Crystals that contain niobium: elastic constant C11, density and bulk modulus

Calculated here with PET-MAD-S 1.6 in UPET: elastic constant C11, density and bulk modulus of 9 crystals that contain niobium, one row per crystal.

\begin{tabular}{lrrrr}
\hline
crystal & structure & C11 (GPa) & density (g/cm³) & bulk modulus (GPa) \\
\hline
Nb2SeS & P-6m2 & 203.76 & 7.43 & 146.53 \\
NbRu2 & I4/mmm & 387.16 & 10.82 & 233.53 \\
Nb6BiSb & Pm-3 & 280.01 & 9.77 & 148.18 \\
Ta2Nb2CN3 & P3m1 & 483.73 & 11.29 & 265.55 \\
TiNbRu2 & P4/mmm & 275.23 & 9.27 & 168.75 \\
SrNbO3 & cubic perovskite & 362.44 & 5.76 & 179.77 \\
NbPtRu2 & P4/mmm & 391.54 & 13.78 & 250.44 \\
HfNbC2 & P-6m2 & 420.09 & 10.31 & 227.83 \\
ZrHf3Nb2N6 & P3m1 & 364.69 & 10.80 & 224.56 \\
\hline
\end{tabular}

Ta2Nb2CN3 has the highest elastic constant C11 of the set, 483.73 GPa, while the lowest elastic constant C11 is that of Nb2SeS, 203.76 GPa. There is a general tendency for a higher bulk modulus to come with a higher elastic constant C11. Compared with HfNbC2, NbRu2 has a higher bulk modulus, 233.53 GPa against 227.83 GPa, and nevertheless a lower elastic constant C11, 387.16 GPa against 420.09 GPa.